Calculations with r2SCAN+D3(BJ), run in GPAW 26.7.0, provide the band gap and mean nearest-neighbour distance of the 16 crystals with the zinc-blende structure listed below. Mean atomic masses are fixed by the chemical formula and therefore require no calculation.

```
crystal  mean atomic mass (u)  band gap (eV)  mean nearest-neighbour distance (Å)
CdSe                       96            1.1                                 2.64
BeSe                       44            3.1                                 2.23
ZnS                        49            2.8                                 2.32
CuS                        48            0.0                                 2.23
InAs                       95            0.2                                 2.63
CuBr                       72            0.9                                 2.44
CdS                        72            1.5                                 2.53
GaSe                       74            0.0                                 2.63
CuCl                       49            1.0                                 2.31
MgSe                       52            3.4                                 2.56
AlSb                       74            1.5                                 2.66
InN                        64            0.0                                 2.16
CuI                        95            1.7                                 2.60
PbTe                      167            0.7                                 3.13
BSb                        66            0.8                                 2.26
AlAs                       51            1.8                                 2.45
```

A larger mean nearest-neighbour distance is usually accompanied by a higher mean atomic mass in this table. Not every crystal fits. ZnS has a larger mean nearest-neighbour distance than InN (2.32 Å against 2.16 Å), but a lower mean atomic mass (49 u against 64 u). Of all the entries, PbTe shows the largest mean nearest-neighbour distance (3.13 Å) and InN the smallest (2.16 Å).